### Calculated density, Debye temperature, bulk modulus and mean nearest-neighbour distance of crystals that contain nickel

Using MACE 0.3.16, the density, Debye temperature, bulk modulus and mean nearest-neighbour distance of 15 crystals that contain nickel were calculated with MACE-MPA-0. The results are set out in the table below.

```
crystal         structure  density (g/cm³)  elastic Debye temperature (K)  bulk modulus (GPa)  mean nearest-neighbour distance (Å)
CoNi5Pt2             Immm           12.471                            400               219.5                               2.5835
MnCoNi5Os            Pmm2           10.591                            457               206.2                               2.5153
Fe3Co2Ni7            P2/m            8.602                            505               201.4                               2.4928
Mn2Ni3Rh3           P-4m2            9.589                            455               193.6                               2.6018
Al3CoNi4Si2          Amm2            6.226                            432               181.6                               2.4118
MnCo5NiPt            Immm           10.548                            449               180.2                               2.5506
ZnNi12Ge3           Im-3m            8.990                            432               178.5                               2.5209
NiPt5SiGe2             Pm           14.920                            205               176.2                               2.4310
CrNiPdPt             P2/m           12.133                            341               169.2                               2.6666
NiPtSiGe               Pm           10.175                            333               151.5                               2.3774
NiIrGe2            Pmc2_1           11.126                            321               148.3                               2.4262
VNi3Si4                Pm            5.626                            465               143.2                               2.3393
CoNi2AuGe4             Pm            9.290                            289               112.1                               2.3921
GdNiBi       half-Heusler           10.103                            252                93.3                               2.8306
In8NiAu              C222            8.000                            124                42.2                               2.7372
```

Looking down the column for Debye temperature, we find the highest value for Fe3Co2Ni7 (505 K) and the lowest for In8NiAu (124 K). As a rule, though not always, the crystals whose Debye temperature is higher are also those whose bulk modulus is higher.

An exception is VNi3Si4: its Debye temperature is higher than that of CoNi5Pt2 (465 K against 400 K), yet its bulk modulus is lower (143.2 GPa against 219.5 GPa). The mean Debye temperature is 454 K for the 3 crystals that contain manganese and 342 K for the rest of the table.